This table gives calculated values of density of states near the Fermi level and work function for 17 films with (010) faces that contain germanium. The calculations were done with PBEsol in SIESTA 5.4.2. Note for beginners: the structures were not relaxed with the same method. That step was done beforehand with PBE.

\begin{tabular}{lrrrr}
\hline
crystal & crystal structure & film & DOS within 0.2 eV of the Fermi level (states/eV per atom) & work function (eV) \\
\hline
MoSiGe(010) & Cmmm & 4.0 Å & 1.28 & 4.451 \\
TiTaSiGe(010) & Cm & 3.6 Å & 1.04 & 3.880 \\
Pt2SiGe(010) & P2\_1/m & 3.7 Å & 0.63 & 4.912 \\
NiPtSiGe(010) & Pmc2\_1 & 6.0 Å & 0.63 & 4.596 \\
W2MoSi3Ge3(010) & Cm & 9.3 Å & 0.59 & 4.373 \\
TiGe2(010) & Fddd & 10.8 Å & 0.54 & 4.465 \\
Ni2SiGe(010) & Pmc2\_1 & 11.5 Å & 0.53 & 4.197 \\
MoGe2(010) & Pnma & 5.2 Å & 0.52 & 4.516 \\
Pt4SiGe(010) & C2/m & 8.0 Å & 0.52 & 4.992 \\
NiPdGe2(010) & P2\_1/m & 7.1 Å & 0.48 & 4.460 \\
PdPtSiGe(010) & P2\_1/m & 5.4 Å & 0.44 & 4.592 \\
Si2GeSnC2(010) & Cm & 5.2 Å & 0.41 & 4.894 \\
Ni2Pt2SiGe3(010) & – & 11 Å, Si at the surface & 0.41 & 4.770 \\
NiGe(010) & Pmmn & 6.7 Å & 0.39 & 4.449 \\
NiPtGe2(010) & – & 11 Å, Ge at the surface & 0.37 & 4.598 \\
W3Si5Ge(010) & Fmm2 & 20.7 Å & 0.37 & 4.309 \\
Si6GeC(010) & Cm & 5.6 Å & 0.25 & 4.769 \\
\hline
\end{tabular}

- The work function ranges from 3.880 eV for TiTaSiGe(010) up to 4.992 eV for Pt4SiGe(010).
- If you compare the density of states near the Fermi level with the work function, you will not find any clear pattern here.
- The 6 crystals that contain platinum have a mean work function of 4.743 eV, while the rest have a mean of 4.433 eV.